**Overview of the minimum direct gaps of crystals that contain gallium**

For 11 crystals that contain gallium, I calculated the minimum direct gaps with PBE+D3 as implemented in CP2K. The results are collected in the following table. Before these calculations, I relaxed all structures with PBE. I derived the mean atomic mass from the chemical formula, not from the calculations.

| crystal | structure | mean atomic mass (u) | minimum direct gap (eV) |
|---|---|---|---|
| Al2GaIn3N6 | Cm | 46.0 | 0.843 |
| AlGaIn2O6 | P-6m2 | 42.2 | 1.884 |
| Ga2O3 | R-3c | 37.5 | 2.530 |
| GaIn3P4 | P-43m | 67.3 | 0.585 |
| AlGaIn2O6 | Cm | 42.2 | 1.347 |
| GaInO3 | R3c | 46.5 | 1.468 |
| Al6GaSbAs6 | Imm2 | 57.4 | 0.960 |
| GaP | wurtzite | 50.3 | 1.285 |
| GaAlP2 | Cm | 39.7 | 1.677 |
| AlGaIn2S6 | Cm | 51.9 | 1.260 |
| GaInP2 | R3m | 61.6 | 0.502 |

In this set, the minimum direct gap is largest for Ga2O3 and smallest for GaInP2. Looking at the mean atomic masses and minimum direct gaps together, a higher mean atomic mass is mostly accompanied by a smaller minimum direct gap. This does not hold for GaP and Al2GaIn3N6. Although the mean atomic mass of GaP is higher (50.3 u compared with 46.0 u), its minimum direct gap of 1.285 eV is larger than the 0.843 eV of Al2GaIn3N6.